### Mean nearest-neighbour distance and surface energy of films with (111) faces, a worked exercise

Consider the following 13 films with (111) faces. Their mean nearest-neighbour distance and surface energy were calculated using MACE 0.3.16 at the MACE-MPA-0 level, and the results are given in the table.

\begin{tabular}{lrrrr}
\hline
crystal & crystal structure & film & mean nearest-neighbour distance (Å) & surface energy (J/m²) \\
\hline
Th3Y(111) & Cu3Au type & 5.7 Å & 3.455 & 0.872 \\
Mg3Cd(111) & Cu3Au type & 12.7 Å & 3.141 & 0.530 \\
Al(111) & fcc & 14.0 Å & 2.853 & 0.784 \\
Pt(111) & fcc & 11.5 Å & 2.812 & 1.670 \\
LuGa3(111) & Cu3Au type & 4.8 Å & 2.812 & 0.883 \\
Mg2Ge(111) & antifluorite & 3.7 Å & 2.728 & 0.667 \\
Li3As(111) & Cu3Au type & 6.8 Å & 2.708 & 0.451 \\
TaIr3(111) & Cu3Au type & 9.1 Å & 2.685 & 2.652 \\
Al3Ir(111) & Cu3Au type & 8.9 Å & 2.685 & 0.880 \\
Cu3Ag(111) & Cu3Au type & 8.6 Å & 2.606 & 0.969 \\
Fe(111) & fcc & 15.7 Å & 2.441 & 2.408 \\
CoSi2(111) & fluorite & 18.4 Å & 2.310 & 1.507 \\
Li2O(111) & antifluorite & 13.4 Å & 1.998 & 0.430 \\
\hline
\end{tabular}

The surface energy does not follow the mean nearest-neighbour distance in any obvious way here. The mean nearest-neighbour distance hardly distinguishes Mg2Ge(111) (2.728 Å) from TaIr3(111) (2.685 Å), yet their surface energies differ markedly, at 0.667 J/m² and 2.652 J/m². Looking down the mean nearest-neighbour distance column, the values run from 1.998 Å for Li2O(111) up to 3.455 Å for Th3Y(111).